The following table gives calculated values of density of states near the Fermi level and work function for 10 films that contain germanium. All values were obtained with RPBE in GPAW. The crystal structures had been relaxed beforehand with PBEsol.

```
crystal              crystal structure                     film  DOS within 0.2 eV of the Fermi level (states/eV per atom)  work function (eV)
Zr3Si2Ge(110)                        –  10 Å, Ge at the surface                                                      0.377                 4.2
Ni2SiGe(100)                         –   9 Å, Ge at the surface                                                      0.373                 4.5
Ni4Si3Ge(100)                        –  10 Å, Ge at the surface                                                      0.422                 4.5
W2MoSi5Ge(100)                       –  12 Å, Ge at the surface                                                      0.353                 4.5
SnGeSiC(11-20)                    P3m1                    5.6 Å                                                      0.288                 4.8
Mn5Pd3Pt2Ge5(10-10)                  –  10 Å, Pt at the surface                                                      0.451                 4.5
MnPdGe(10-10)                        –  10 Å, Pd at the surface                                                      0.416                 4.3
Ni4PtSi2Ge(100)                      –   9 Å, Pt at the surface                                                      0.496                 4.9
AlCo2Ge(110)                         –   8 Å, Ge at the surface                                                      0.626                 4.7
HfTiCu2Ge2(100)                   I4mm                    5.5 Å                                                      0.779                 3.9
```

The work function ranges from 3.9 eV for HfTiCu2Ge2(100) to 4.9 eV for Ni4PtSi2Ge(100). The density of states near the Fermi level and the work function show no discernible correlation here.